# Maximum atomic spin moment and gap between filled and empty levels computed for point defects in crystals that contain nitrogen

Listed below are maximum atomic spin moment and gap between filled and empty levels for 8 point defects in crystals that contain nitrogen. None of the values is measured, since all come from TASK calculations in VASP. The geometries used here come from an earlier relaxation with r2SCAN.

```
crystal  crystal structure                             defect  max. spin moment of an atom (μB)  gap between filled and empty levels (eV)
AlN            zinc blende         Mn-doped, cell of 54 atoms                              3.80                                     0.000
GaN            zinc blende          V-doped, cell of 32 atoms                              1.97                                     0.914
CdSiN2              Pna2_1          C-doped, cell of 32 atoms                              0.32                                     0.597
MgSiN2              Pna2_1          B-doped, cell of 32 atoms                              0.27                                     0.000
Mg3MoN4             Pmn2_1         Ag-doped, cell of 32 atoms                              0.25                                     0.348
ZnN6                    C2  Ag interstitial, cell of 29 atoms                              0.19                                     0.923
CuBC4N4              P-43m         Al-doped, cell of 40 atoms                              0.17                                     0.000
Mg3BN3              P4/mmm         Ge-doped, cell of 56 atoms                              0.13                                     0.000
```

V-doped GaN and the Ag interstitial in ZnN6 have nearly the same gap between filled and empty levels, 0.914 eV and 0.923 eV. Their maximum atomic spin moments differ clearly, at 1.97 μB and 0.19 μB. The gap between filled and empty levels and the maximum atomic spin moment do not appear to be related in any clear way in these data. Crystals that contain magnesium number 3 in this table. Their mean gap between filled and empty levels is 0.116 eV, compared with 0.487 eV for the others.